### Films with (100) faces compared by work function and density of states near the Fermi level

Using VASP at the r2SCAN+rVV10 level, we have calculated the work function and density of states near the Fermi level of 12 films with (100) faces, and the table below sets them side by side. The geometries entering these calculations come from a prior relaxation with r2SCAN.

| crystal | crystal structure | film | work function (eV) | DOS within 0.2 eV of the Fermi level (states/eV per atom) |
|---|---|---|---|---|
| TaSiAs(100) | P4/nmm | 5.2 Å | 4.819 | 0.77 |
| TiAl(100) | P4/nmm | 5.6 Å | 3.635 | 0.71 |
| TlAuSe2(100) | I-4m2 | 5.5 Å | 5.058 | 0.71 |
| Hf2Al3(100) | Fdd2 | 9.5 Å | 4.042 | 0.64 |
| SrPd2Ge2(100) | I4/mmm | 6.6 Å | 3.695 | 0.50 |
| ZrTiSi3Ge(100) | C2 | 8.7 Å | 4.133 | 0.45 |
| ThSb2(100) | P4/nmm | 4.4 Å | 5.121 | 0.43 |
| NiGe(100) | Pnma | 10.6 Å | 4.774 | 0.42 |
| Cd(100) | I4/mmm | 13.4 Å | 3.985 | 0.33 |
| CoNiSi2(100) | P2_1 | 13.2 Å | 5.107 | 0.31 |
| Si2GeSnC2(100) | I-4m2 | 6.9 Å | 4.606 | 0.22 |
| Pt2SiGe(100) | Pmma | 4.9 Å | 5.011 | 0.15 |

- In this table, the work function and the density of states near the Fermi level show no clear relation to each other.
- The density of states near the Fermi level ranges from 0.15 states/eV per atom for Pt2SiGe(100) up to 0.77 states/eV per atom for TaSiAs(100).
- Splitting the table into the 5 crystals that contain germanium and those that do not, we find mean values of the density of states near the Fermi level of 0.35 states/eV per atom and 0.56 states/eV per atom respectively.